# Results for crystals of space group Fmmm: Debye temperature, volume per atom and shear modulus

The table lists the Debye temperature, volume per atom and shear modulus of 15 crystals of space group Fmmm, calculated with MACE-MPA-0 in MACE. Of the quantities shown, the mean atomic mass is the one set by the formula alone.

```
crystal        elastic Debye temperature (K)  mean atomic mass (u)  volume per atom (Å³)  shear modulus (GPa)
TiTa2Al9                              563.22                    54                 15.36                106.3
Cs2Pd2PtSe4                           117.31                   110                 30.56                  7.2
Pd3PtS4                               235.40                    80                 19.28                 24.3
Ga2Pd3Pt3                             267.63                   130                 15.31                 55.8
FeNi8Pt7                              340.36                   118                 13.21                 86.3
CsSnPbBr5                             112.19                   107                 37.49                  6.1
MnFe4Co6Ni4Pd                         444.91                    61                 11.65                 80.0
NbMo2                                 401.31                    95                 16.44                 89.0
NiCu3O4                               348.64                    39                 11.04                 31.4
W3Mo2Si10                             659.47                    68                 13.53                190.6
Cs3Rb3Br2O2                           166.88                    85                 37.08                 10.7
Hf2W                                  191.72                   180                 19.76                 36.0
Nb2Re                                 338.41                   124                 16.96                 81.7
Mn2Fe3                                449.42                    55                 11.18                 77.0
PdPt3S4                               218.34                   102                 19.16                 26.8
```

W3Mo2Si10 has the highest shear modulus, 190.6 GPa, while CsSnPbBr5 has the lowest, 6.1 GPa. Crystals with a higher Debye temperature mostly have a higher shear modulus as well. Mn2Fe3 and FeNi8Pt7 run against this tendency: Mn2Fe3 has the higher Debye temperature (449.42 K against 340.36 K), yet its shear modulus is lower, 77.0 GPa against 86.3 GPa. A mean shear modulus of 8.0 GPa holds for the 3 crystals that contain caesium. The remaining ones average 73.8 GPa.